Using FLEUR with PW91, we computed the densities of states near the Fermi level of 7 crystals of space group P4/mmm that contain tin. The results are listed in the table. Before these calculations, all structures had been relaxed with PBE. Unlike the other columns, the mean atomic mass did not come from the calculations, since it follows from the formula alone.

```
crystal,DOS within 0.2 eV of the Fermi level (states/eV per atom),mean atomic mass (u)
PrLuSn6,1.9,128.5
CeLuSn6,1.0,128.4
LaLuSn6,0.6,128.3
LuYSn6,0.5,122.0
SnSb,0.6,120.2
In2AgSn,0.4,114.1
Ba2RuSnO6,0.3,59.0
```

At the top end, the density of states near the Fermi level of PrLuSn6 was 1.9 states/eV per atom. At the bottom end was Ba2RuSnO6, with a density of states near the Fermi level of 0.3 states/eV per atom. Crystals with a higher density of states near the Fermi level tended to have a higher mean atomic mass as well.

SnSb and LuYSn6 went against this. With 0.6 states/eV per atom, SnSb had a higher density of states near the Fermi level than LuYSn6, which had 0.5 states/eV per atom. Even so, the mean atomic mass of SnSb, 120.2 u, was lower than that of LuYSn6, 122.0 u. Splitting the table into the 4 crystals that contain lutetium and the rest gave a mean density of states near the Fermi level of 1.0 states/eV per atom for the first group and 0.4 states/eV per atom for the second.